**Calculated defect formation energy and density of states near the Fermi level of point defects in crystals that contain zirconium**

The values of defect formation energy and density of states near the Fermi level in this table are calculated, not measured. They come from r2SCAN runs in VASP for 11 point defects in crystals that contain zirconium.

```
crystal     crystal structure                                                                   defect  defect formation energy (eV)  DOS within 0.4 eV of the Fermi level (states/eV per atom)
ZrHfV4                  F-43m                                       Zr-on-V antisite, cell of 24 atoms                          0.56                                                       1.74
Zr2Rh                  I4/mcm                                             Rh vacancy, cell of 23 atoms                          3.07                                                       1.24
ZrW2              cubic Laves                                       Zr-on-W antisite, cell of 24 atoms                          1.59                                                       0.53
ZrTaIr2Si2             Pmn2_1                                             Zr vacancy, cell of 23 atoms                          4.15                                                       0.51
ScZrGa2Ge2               Amm2  Sc-on-Ge antisite (next to 4 Ga, 2 Ge, 4 Sc and 2 Zr), cell of 36 atoms                          0.17                                                       0.44
ZrTiN2                 P4/mmm                                             Ti vacancy, cell of 31 atoms                          2.48                                                       0.40
ZrTiCN                    R3m                                        N-on-C antisite, cell of 28 atoms                         -1.87                                                       0.30
Zr3WMo2N6                  R3                        Mo-on-Zr antisite (site 2 of 3), cell of 36 atoms                          2.31                                                       0.29
ZrHfTi2Si8                 Cm                        Ti-on-Si antisite (site 2 of 6), cell of 24 atoms                         -0.26                                                       0.28
Zr2HfN3                    Cm                                N vacancy (site 1 of 6), cell of 35 atoms                          3.84                                                       0.27
ZrNbC2                   R-3m                                             Nb vacancy, cell of 27 atoms                          6.57                                                       0.24
```

No clear link between density of states near the Fermi level and defect formation energy appears here. Averaged over the 3 crystals that contain titanium, the defect formation energy is 0.12 eV. Averaged over all others, it is 2.78 eV.

The defects are neutral. Their energies are for atoms exchanged with the pure elements.